Crystals that contain cadmium: band gaps

The entries in the table are the band gaps of 12 crystals that contain cadmium, computed with PBE0 in VASP 6.6.1. The crystal structures used here had been relaxed beforehand with PBE. Unlike the other columns, the mean atomic mass needs no calculation. It is fixed by the formula alone.

```
crystal               band gap (eV)  mean atomic mass (u)
HfCdSi2O7 (C2)                 6.11                  41.7
CdSnF6 (R-3)                   6.71                  43.1
CdSn2O5 (Cmcm)                 2.47                  53.7
MnCd4S5 (P3m1)                 2.39                  66.5
Cs2CdHgF6 (Fm-3m)              4.35                  69.3
ZnCdSeS (I2_12_12_1)           2.72                  72.2
Cs2Cd2Br3Cl3 (P-6m2)           5.07                  83.7
CdPbSeS (P3m1)                 2.51                 107.7
CsRbCdSnI6 (P2/m)              2.11                 121.1
Cs2CdSnI6 (P4/m)               1.97                 125.8
CdPbTeSe (Pmm2)                1.69                 131.5
CdSnPb4Te6 (P-3m1)             1.53                 152.1
```

The largest band gap in the table belongs to CdSnF6 (6.71 eV), the smallest to CdSnPb4Te6 (1.53 eV). Crystals with a larger band gap tend to have a lower mean atomic mass, although the trend is not without exceptions. An exception is found in Cs2Cd2Br3Cl3 and CdSn2O5, where the crystal with the larger band gap, Cs2Cd2Br3Cl3 (5.07 eV against 2.47 eV), has the higher mean atomic mass, 83.7 u against 53.7 u. CdSn2O5 and CdPbSeS have nearly the same band gap (2.47 eV and 2.51 eV), but clearly different values of mean atomic mass, 53.7 u and 107.7 u. The 3 crystals that contain lead have a mean band gap of 1.91 eV, compared with 3.77 eV for the rest.